## The mean nearest-neighbour distance, Young's modulus, elastic constant C13 and Debye temperature of crystals that contain ruthenium

None of the numbers in this table were measured. They are the mean nearest-neighbour distance, Young's modulus, elastic constant C13 and Debye temperature of 10 crystals that contain ruthenium, computed with MACE-MPA-0 in MACE.

| crystal | mean nearest-neighbour distance (Å) | Young's modulus (GPa) | C13 (GPa) | elastic Debye temperature (K) |
|---|---|---|---|---|
| NiRu2SiGe2 (P3m1) | 2.50 | 30.3 | 176.29 | 152.9 |
| Pt3RuSi3Ge (R3) | 2.51 | 68.9 | 155.39 | 195.7 |
| HfTiRuN3 (P3m1) | 2.11 | 156.5 | 85.11 | 374.0 |
| TiTaRu2 (P4/mmm) | 2.68 | 162.2 | 203.08 | 303.0 |
| Sr3Ru2SnO9 (P4/mmm) | 2.17 | 180.3 | 110.89 | 472.3 |
| TiCuRuW (P4mm) | 2.59 | 186.2 | 157.39 | 338.2 |
| NiCu3Ru2 (P-3m1) | 2.57 | 186.9 | 114.63 | 381.6 |
| NbRuMo (P3m1) | 2.73 | 190.2 | 184.81 | 349.6 |
| FeRu (P4/nmm) | 2.54 | 311.5 | 179.91 | 493.0 |
| CoRu7 (P-6m2) | 2.63 | 480.7 | 176.54 | 561.0 |

- As a rule of thumb, the elastic constant C13 follows the mean nearest-neighbour distance here. A crystal whose mean nearest-neighbour distance is larger mostly has an elastic constant C13 that is higher.
- One exception is NiCu3Ru2. Its mean nearest-neighbour distance of 2.57 Å is larger than the 2.50 Å of NiRu2SiGe2, but its elastic constant C13, at 114.63 GPa, is lower than that of NiRu2SiGe2, at 176.29 GPa.
- Another case of this kind involves TiCuRuW and FeRu. With a larger mean nearest-neighbour distance of 2.59 Å against 2.54 Å for FeRu, TiCuRuW might be expected to follow the tendency, yet its elastic constant C13 of 157.39 GPa is lower than the 179.91 GPa found for FeRu.
- The highest elastic constant C13 belongs to TiTaRu2 (203.08 GPa), while HfTiRuN3 has the lowest (85.11 GPa).